Crystals of space group Pmmn: maximum zone-centre phonon frequency without LO shift and minimum optical phonon frequency

UPET calculations at the PET-OMAD-S level gave the maximum zone-centre phonon frequency without LO shift and minimum optical phonon frequency of the 12 crystals of space group Pmmn listed here. Unlike the other columns, the mean atomic mass follows directly from the formula.

| crystal | max. phonon at Γ, no LO shift (cm⁻¹) | min. optical phonon at Γ (cm⁻¹) | mean atomic mass (u) |
|---|---|---|---|
| HfTiC2 | 684.4 | 141.9 | 62.6 |
| ZrTiC2 | 680.1 | 196.0 | 40.8 |
| Nb3CN2 | 647.9 | -115.2 | 53.1 |
| MgHgO2 | 568.4 | 39.8 | 64.2 |
| ZrTiSi2 | 397.8 | -77.7 | 48.8 |
| HfNb3Si4 | 390.4 | -59.6 | 71.2 |
| HfTa3Si4 | 385.1 | -53.0 | 104.2 |
| HfNbSi2 | 379.9 | -26.1 | 81.9 |
| ZrHfSi2 | 357.9 | -112.3 | 81.5 |
| ScTaAlAs | 339.4 | -70.6 | 82.0 |
| ZrTiGe2 | 296.6 | -53.4 | 71.1 |
| ScTaCdAs | 282.5 | -62.7 | 103.3 |

The highest maximum zone-centre phonon frequency without LO shift belongs to HfTiC2, the lowest to ScTaCdAs. As a rule, a higher maximum zone-centre phonon frequency without LO shift goes with a lower mean atomic mass in this table. HfTa3Si4 runs against this: its maximum zone-centre phonon frequency without LO shift is higher than that of ZrTiGe2 (385.1 cm⁻¹ against 296.6 cm⁻¹), but its mean atomic mass is higher (104.2 u against 71.1 u). Moving one element down its group gives ZrTiC2 680.1 cm⁻¹, ZrTiSi2 397.8 cm⁻¹, ZrTiGe2 296.6 cm⁻¹. The maximum zone-centre phonon frequency without LO shift falls throughout.

If a phonon frequency in the table is negative, it is imaginary, and the structure is then not stable in its current form.